**Calculated minimum direct gaps of crystals that contain germanium**

For 11 crystals that contain germanium, the minimum direct gaps were calculated with LDA, using FLEUR, and are given below. The calculations used structures previously relaxed with rVV10. Unlike the other columns, the mean atomic mass followed directly from the chemical formula.

\begin{tabular}{lrrr}
\hline
crystal & structure & minimum direct gap (eV) & mean atomic mass (u) \\
\hline
Ge2As2Te5 & P-3m1 & 0.4 & 104 \\
GeSnO4 & P-3m1 & 1.4 & 43 \\
Ge2Sb2Te5 & P-3m1 & 0.3 & 114 \\
ScGeSnSbSe5 & P3m1 & 0.7 & 84 \\
GeSnS2 & Pmc2\_1 & 1.3 & 64 \\
GeSe2 & I-42d & 1.2 & 77 \\
CdGe2Br6 & P-3m1 & 2.0 & 82 \\
Ge2SeS & Pmn2\_1 & 1.1 & 64 \\
GeSnO2 & P4mm & 2.1 & 56 \\
GeBiSb3S7 & P3m1 & 0.4 & 73 \\
ScGe2SbTe5 & P3m1 & 0.5 & 106 \\
\hline
\end{tabular}

In most cases, a higher mean atomic mass went with a smaller minimum direct gap. One counterexample was CdGe2Br6, whose mean atomic mass of 82 u was higher than that of Ge2SeS, at 64 u. Its minimum direct gap, 2.0 eV, was nevertheless larger than the 1.1 eV found for Ge2SeS.